Using UPET 0.3.1 with PET-MAD-S 1.6, we computed the elastic constant C12 and mean nearest-neighbour distance of 13 crystals of space group P3m1 that contain sulfur. The table gives the values.

\begin{tabular}{lrr}
\hline
crystal & C12 (GPa) & mean nearest-neighbour distance (Å) \\
\hline
InAuS2 & 71.24 & 2.4580 \\
GaCuSeS & 57.02 & 2.3010 \\
Mg2Cu4Se3S3 & 53.79 & 2.3307 \\
MgZnCd2S4 & 49.99 & 2.4320 \\
Mg3Zn3SeS5 & 49.02 & 2.3906 \\
Cd2SeS & 46.80 & 2.5736 \\
MgCd5Se3S3 & 45.83 & 2.5600 \\
Zn6Se5S & 45.37 & 2.4221 \\
Hg4Se3S & 40.79 & 2.6414 \\
Cd6TeSe3S2 & 40.00 & 2.6169 \\
Mg4TeS3 & 39.98 & 2.4873 \\
Cd8Te4SeS3 & 36.98 & 2.6358 \\
Mg4TeSe2S & 36.08 & 2.5594 \\
\hline
\end{tabular}

The elastic constant C12 ranged from 36.08 GPa for Mg4TeSe2S to 71.24 GPa for InAuS2. On the whole, the mean nearest-neighbour distance tended to be smaller where the elastic constant C12 was higher. Hg4Se3S and Mg4TeSe2S went against the tendency. The elastic constant C12 was higher for Hg4Se3S (40.79 GPa) than for Mg4TeSe2S (36.08 GPa), while the mean nearest-neighbour distance of Hg4Se3S (2.6414 Å) was larger than that of Mg4TeSe2S (2.5594 Å). The trend also failed for InAuS2 and Mg3Zn3SeS5. Although InAuS2 had a higher elastic constant C12 than Mg3Zn3SeS5 (71.24 GPa vs. 49.02 GPa), the mean nearest-neighbour distance of InAuS2 (2.4580 Å) was larger than that of Mg3Zn3SeS5 (2.3906 Å). The mean elastic constant C12 was 38.26 GPa among the 4 crystals that contain tellurium and 51.09 GPa among the rest.

Whether all of these crystals can actually be made was not shown by the calculations, and some exist only on paper.